## Crystals of space group P4/mmm: volumes per atom

The table below lists the volumes per atom of 10 crystals of space group P4/mmm, as calculated with TPSS in VASP 6.6.1. It should be kept in mind that the mean atomic mass is determined by the formula, not by the calculations.

| crystal | volume per atom (Å³) | mean atomic mass (u) |
|---|---|---|
| NaLiCl2 | 20.192 | 25.21 |
| ScAlBi2O6 | 11.998 | 58.59 |
| ZrNbPb2O6 | 14.064 | 69.45 |
| Ba2TaBiO6 | 16.018 | 76.06 |
| TaRuPb2O6 | 12.965 | 79.24 |
| Mg2AgAu | 17.884 | 88.36 |
| InSnTe2 | 31.545 | 122.18 |
| CuIr | 13.134 | 127.88 |
| PtRh | 14.543 | 149.00 |
| PdPt | 15.070 | 150.75 |

The table offers no clear connection between the mean atomic mass of a crystal and its volume per atom. The volume per atom ranges from 11.998 Å³ for ScAlBi2O6 to 31.545 Å³ for InSnTe2. The 4 crystals that contain oxygen have a mean volume per atom of 13.761 Å³, compared with 18.728 Å³ for the remainder.